## Computed maximum shift of a host atom, outward shift of the neighbours and density of states near the Fermi level for point defects in crystals that contain niobium

The table lists the maximum shift of a host atom, outward shift of the neighbours and density of states near the Fermi level of 12 point defects in crystals that contain niobium, calculated with PBE in VASP.

```
crystal    crystal structure                                                             defect  max. shift of a host atom (Å)  mean outward shift of neighbours (Å)  DOS within 0.4 eV of the Fermi level (states/eV per atom)
ZrHf4NbN6               P3m1                  Nb-on-Hf antisite (site 3 of 4), cell of 36 atoms                           0.06                                 0.034                                                        0.3
Nb6SnPb                 Pm-3                                Pb-on-Nb antisite, cell of 32 atoms                           0.16                                 0.073                                                        0.8
Ta2NbC3                P-3m1                                       Nb vacancy, cell of 23 atoms                           0.11                                 0.032                                                        0.3
NbRu3O8                 Cmmm                         Ru vacancy (site 1 of 2), cell of 23 atoms                           0.30                                 0.172                                                        0.6
Ta2NbN3               Pmc2_1                                       Nb vacancy, cell of 23 atoms                           0.16                                 0.104                                                        0.2
NbVN2                   Pmma                 N vacancy (next to 2 Nb and 4 V), cell of 31 atoms                           0.06                                 0.026                                                        0.5
TaNbAl6                 C2/m  Nb-on-Al antisite (next to 8 Al, 3 Nb and 1 Ta), cell of 24 atoms                           0.05                                -0.003                                                        0.3
Hf2TaNbN4               P3m1                                       Nb vacancy, cell of 31 atoms                           0.09                                 0.069                                                        0.3
NbAlRu2               P4/mmm                                       Ru vacancy, cell of 31 atoms                           0.10                                -0.038                                                        0.4
NbAlWC                 P-6m2                                        W vacancy, cell of 31 atoms                           0.08                                -0.052                                                        0.4
ZrNbCN                P4/mmm                                  N-on-C antisite, cell of 32 atoms                           0.11                                 0.032                                                        0.4
NbW2Mo                  C2/m                                Nb-on-Mo antisite, cell of 32 atoms                           0.02                                 0.019                                                        0.5
```

The maximum shift of a host atom spans from 0.02 Å for the Nb-on-Mo antisite in NbW2Mo to 0.30 Å for the Ru vacancy in NbRu3O8. In most cases, the maximum shift of a host atom is larger where the outward shift of the neighbours is larger. The trend does not hold for the Nb-on-Hf antisite in ZrHf4NbN6 and the Ru vacancy in NbAlRu2. Although the outward shift of the neighbours of the Nb-on-Hf antisite in ZrHf4NbN6 is larger (0.034 Å versus -0.038 Å), its maximum shift of a host atom, 0.06 Å, is smaller than that of the Ru vacancy in NbAlRu2, 0.10 Å.